Here we list 7 crystals of space group P4/mmm that contain molybdenum together with their elastic constant C11, longitudinal speed of sound and transverse speed of sound. The values are results of MACE-MPA-0 calculations that we run in MACE 0.3.16.

| crystal | C11 (GPa) | longitudinal speed of sound (km/s) | transverse speed of sound (km/s) |
|---|---|---|---|
| Ta5Mo3 | 417 | 4.9 | 2.232 |
| NbCu6Mo | 286 | 5.1 | 2.147 |
| ZrRu2Mo | 326 | 5.3 | 2.472 |
| Nb5Mo3 | 391 | 5.5 | 2.276 |
| NbCo6Mo | 303 | 6.0 | 3.279 |
| V5Mo3 | 391 | 6.3 | 2.579 |
| TiRu2Mo | 395 | 6.4 | 3.259 |

The transverse speed of sound ranges from 2.147 km/s for NbCu6Mo to 3.279 km/s for NbCo6Mo. The table shows a tendency for longitudinal speed of sound and transverse speed of sound to rise together. One departure is seen for NbCu6Mo, whose longitudinal speed of sound of 5.1 km/s is higher than the 4.9 km/s of Ta5Mo3, while its transverse speed of sound of 2.147 km/s is lower than the 2.232 km/s of Ta5Mo3.